Computed effective electron mass and band gap for crystals with the half-Heusler structure

The following table gives effective electron mass and band gap for 7 crystals with the half-Heusler structure. The values were obtained from LDA calculations performed with Elk 10.4.9. The structures used here are those obtained from an earlier relaxation with PBE.

| crystal | electron mass (mₑ) | band gap (eV) |
|---|---|---|
| ScPtSb | 0.11 | 0.49 |
| TiPtSn | 0.58 | 0.75 |
| TaFeSb | 0.34 | 0.81 |
| HfPtSn | 0.77 | 0.88 |
| HfPtGe | 0.22 | 0.94 |
| ZrPtSn | 0.85 | 0.96 |
| ZrPtGe | 1.13 | 1.19 |

Of all entries, the band gap is largest for ZrPtGe, at 1.19 eV, and smallest for ScPtSb, at 0.49 eV. In general, the band gap is larger where the effective electron mass is larger, although the trend is not strict. TiPtSn and HfPtGe run against this tendency. The effective electron mass of TiPtSn is larger (0.58 mₑ against 0.22 mₑ), yet its band gap is smaller (0.75 eV against 0.94 eV).